Calculated density of states near the Fermi level and change in volume per atom of point defects in crystals that contain nitrogen

For 9 point defects in crystals that contain nitrogen, the density of states near the Fermi level and change in volume per atom were calculated with PBE, using the unnamed plane-wave code, and are collected in the table.

```
crystal   crystal structure                      defect  DOS within 0.4 eV of the Fermi level (states/eV per atom)  change in volume (%)
WMoN2                  P3m1   S-doped, cell of 32 atoms                                                       0.44                  2.84
TiNb3N4                Imm2                       25% C                                                       0.53                  1.63
HfTi5N6                C2/m  Nb-doped, cell of 36 atoms                                                       0.41                  0.67
HfTi2N3                P2/m                     8.33% C                                                       0.40                  0.55
Hf3Ti2N5               R-3m                    16.7% Zr                                                       0.38                  0.30
Zr2Hf3N5               R-3m   O-doped, cell of 30 atoms                                                       0.32                  0.30
Sc6In2CN              Fm-3m  Cd-doped, cell of 40 atoms                                                       0.36                  0.03
Ta2VN3                   P3                    8.33% Ti                                                       0.17                 −0.67
ZrHfCN                  R3m   W-doped, cell of 28 atoms                                                       0.24                 −1.16
```

- Crystals with a higher density of states near the Fermi level mostly have a larger change in volume per atom as well.
- An exception is seen for TiNb3N4 with 25% C and S-doped WMoN2: TiNb3N4 with 25% C has the higher density of states near the Fermi level of the two (0.53 states/eV per atom against 0.44 states/eV per atom), yet its change in volume per atom is smaller (1.63 % against 2.84 %).
- TiNb3N4 with 25% C shows the highest density of states near the Fermi level of the table and Ta2VN3 with 8.33% Ti the lowest.